Crystals of space group P4/mmm: density, formation energy and volume per atom

For 15 crystals of space group P4/mmm, the density, formation energy and volume per atom were calculated with SevenNet-0 using SevenNet, and the results are collected below.

| crystal | density (g/cm³) | formation energy (eV/atom) | volume per atom (Å³) |
|---|---|---|---|
| Li2ClF | 2.1 | −2.250 | 13.2 |
| Na6BrClO2 | 2.5 | −1.469 | 19.1 |
| CoNiSi4 | 4.9 | −0.438 | 13.1 |
| Ba3Zr2TiO9 | 5.9 | −3.210 | 14.7 |
| Zr2AgSbO6 | 6.0 | −2.039 | 14.0 |
| LaYIn2O6 | 6.4 | −2.088 | 14.3 |
| LaSc2BiO6 | 6.6 | −2.725 | 13.5 |
| HfRuSe4 | 7.9 | −0.540 | 20.8 |
| TiAlBi2O6 | 8.2 | −2.014 | 11.9 |
| ZrTaPb2O6 | 9.1 | −2.261 | 14.3 |
| NbCo2Ni | 9.1 | −0.178 | 12.3 |
| LuAlBi2O6 | 9.1 | −1.950 | 13.0 |
| Ta4CoNi | 13.5 | 0.148 | 17.3 |
| NiIr | 16.4 | 0.032 | 12.7 |
| Ta6PdPt | 16.4 | −0.196 | 17.5 |

The largest volume per atom belongs to HfRuSe4, and the smallest to TiAlBi2O6. The density does not follow the volume per atom in any clear way here. The density in g/cm³ equals 1.6605 times the mean atomic mass in u divided by the volume per atom in Å³. Take Li2ClF and LuAlBi2O6: their volume per atom hardly differs (13.2 Å³ versus 13.0 Å³), yet their density is 2.1 g/cm³ and 9.1 g/cm³. Calculations of this type leave open whether every one of these crystals can be made, and some have only ever existed on paper.